Using GPAW at the PBE0@PBE level, we have calculated the band gaps of 15 crystals of space group I4_1/a, and the table below sets them side by side. Before these calculations were made, the crystal structures had been relaxed with a different method, PBE. Only the mean atomic mass stands apart from the calculated values, because it is determined by the formula.

| crystal | band gap (eV) | mean atomic mass (u) |
|---|---|---|
| KIO4 | 5.209 | 38 |
| SrMoO4 | 6.266 | 41 |
| BaWO4 | 7.141 | 64 |
| NaIO4 | 4.680 | 36 |
| GeSnO4 | 3.275 | 43 |
| ZrHfO4 | 6.978 | 56 |
| ZrHfSe4 | 2.263 | 98 |
| ZrGeO4 | 6.459 | 38 |
| ZrHfS4 | 2.799 | 66 |
| HfGeO4 | 6.698 | 53 |
| SnSiO4 | 4.196 | 35 |
| LiIO4 | 4.904 | 33 |
| BaMoO4 | 6.551 | 50 |
| LaNbO4 | 6.900 | 49 |
| HfSiO4 | 7.608 | 45 |

Of the crystals in the table, HfSiO4 has the largest band gap, 7.608 eV, and ZrHfSe4 the smallest, 2.263 eV. Within this set of crystals, the band gap and the mean atomic mass vary without any clear connection between them. Consider LiIO4 4.904 eV, NaIO4 4.680 eV, KIO4 5.209 eV. Here one element moves down its group of the periodic table, and the band gap goes up at some steps and down at others.